For 10 films with (001) faces, the mean nearest-neighbour distance and minimum direct gap were calculated with Quantum ESPRESSO at the PBEsol level. The results are given in the table.

```
crystal       crystal structure                     film  mean nearest-neighbour distance (Å)  minimum direct gap (eV)
Rb2KI3(001)                   –  10 Å, Rb at the surface                               3.4960                    3.967
Hg2P3Cl(001)               C2/c                    3.7 Å                               2.3558                    2.211
AlN(001)              rock salt                   14.2 Å                               2.0144                    3.434
NaCl(001)             rock salt                   11.2 Å                               2.7821                    5.014
KF(001)               rock salt                   16.0 Å                               2.6340                    5.309
PbTe(001)             rock salt                    9.7 Å                               3.1351                    0.767
AgCl(001)             rock salt                    5.4 Å                               2.6617                    2.146
InS(001)                   Pnnm                    7.9 Å                               2.5302                    1.366
Ta2O5(001)                 C2/c                    5.4 Å                               1.8315                    2.745
HfTiO4(001)                C2/m                   14.5 Å                               1.9312                    3.268
```

Among the crystals listed, the mean nearest-neighbour distance is largest for Rb2KI3(001), at 3.4960 Å, and smallest for Ta2O5(001), at 1.8315 Å. For the crystals listed, the minimum direct gap does not follow the mean nearest-neighbour distance in any evident way. For KF(001) and AgCl(001), the mean nearest-neighbour distance is nearly identical (2.6340 Å and 2.6617 Å), but the minimum direct gap differs markedly (5.309 eV and 2.146 eV).